## Crystals of space group R-3c and their computed elastic constant C12, maximum zone-centre phonon frequency without LO shift and elastic constant C11

For 15 crystals of space group R-3c I ran MACE-MPA-0 calculations in MACE 0.3.16. The table shows the resulting elastic constant C12, maximum zone-centre phonon frequency without LO shift and elastic constant C11.

| crystal | C12 (GPa) | max. phonon at Γ, no LO shift (cm⁻¹) | C11 (GPa) |
|---|---|---|---|
| AlInO3 | 233 | 667.20 | 288.22 |
| ScGaO3 | 136 | 626.56 | 282.32 |
| NbCu5 | 142 | 223.25 | 232.72 |
| LiZn3SbO6 | 109 | 750.89 | 220.45 |
| Zr3N | 103 | 470.92 | 205.04 |
| LiBiO3 | 77 | 634.80 | 180.12 |
| Sr3CaPtO6 | 67 | 570.33 | 154.22 |
| AlGaS3 | 74 | 383.58 | 141.80 |
| Al5Ni | 84 | 340.85 | 135.74 |
| AlInS3 | 91 | 351.62 | 126.28 |
| In2S3 | 72 | 311.14 | 118.68 |
| Al5Cu | 74 | 292.73 | 113.91 |
| AlGaSe3 | 56 | 264.55 | 100.46 |
| AlInSe3 | 73 | 258.71 | 86.65 |
| Cs6I4O | 6 | 191.08 | 16.33 |

I get the highest elastic constant C11 for AlInO3, 288.22 GPa, and the lowest elastic constant C11 for Cs6I4O, 16.33 GPa. As a rough trend, the entries with a higher elastic constant C11 also have a higher elastic constant C12.

One case that doesn't fit is Sr3CaPtO6 compared with Al5Cu. The elastic constant C11 of Sr3CaPtO6 is 154.22 GPa and that of Al5Cu is 113.91 GPa, but the elastic constant C12 of Sr3CaPtO6 (67 GPa) is lower than the 74 GPa of Al5Cu. If you follow one element down its group, AlInO3 288.22 GPa, AlInS3 126.28 GPa, AlInSe3 86.65 GPa, the elastic constant C11 goes down at each step.